Minimum direct gap, elastic constant C44, estimated Vickers hardness and formation energy of crystals of three elements

The table below lists the minimum direct gap, elastic constant C44, estimated Vickers hardness and formation energy of 6 crystals of three elements, all calculated with PBE+D3(BJ) in GPAW 26.7.0.

```
crystal   structure  minimum direct gap (eV)  C44 (GPa)  estimated Vickers hardness (GPa)  formation energy (eV/atom)
Al3As2P        P3m1                    2.187      37.24                              6.40                      −0.463
GaB3P4        P-43m                    0.268     127.29                             16.68                      −0.209
Ga3As2P        P3m1                    0.726      39.06                              6.68                      −0.324
Al3AsP2        P3m1                    2.420      39.19                              6.75                      −0.520
Al3SbAs2      I-4m2                    1.223      45.91                              5.40                      −0.278
GaIn3P4       P-43m                    0.825      46.94                              5.33                      −0.245
```

The highest elastic constant C44 belongs to GaB3P4 (127.29 GPa) and the lowest to Al3As2P (37.24 GPa). Crystals with a higher elastic constant C44 mostly have a higher formation energy as well. The trend does not hold for Al3AsP2 and Al3As2P. The elastic constant C44 of Al3AsP2 (39.19 GPa) exceeds that of Al3As2P (37.24 GPa), while the formation energy of Al3AsP2 (−0.520 eV/atom) is lower than the −0.463 eV/atom of Al3As2P.